This table gives density and lattice parameter a for 11 crystals of space group Pm-3m that contain nitrogen. Calculations done in the unnamed plane-wave code at the PBEsol level. Mean atomic mass is not a calculated result. It follows from the formula.

```
crystal  mean atomic mass (u)  density (g/cm³)  a (Å)
Cu3N                       51             6.37  3.765
Fe3PtN                     75            11.43  3.796
Mn3GeN                     50             8.14  3.716
TaN                        97            12.99  4.213
Mn3SiN                     41             6.91  3.677
W3N4                       87            13.82  4.179
Mn3GaN                     50             8.00  3.723
Ca3SbN                     51             3.84  4.803
Fe4N                       47             7.85  3.689
Ni3CuN                     51             8.42  3.684
Ti3InN                     54             6.33  4.150
```

Crystals with a higher mean atomic mass mostly have a larger lattice parameter a too. Not without exceptions. Fe3PtN is an exception with respect to Ca3SbN. Its mean atomic mass is higher (75 u against 51 u), but its lattice parameter a is smaller (3.796 Å against 4.803 Å).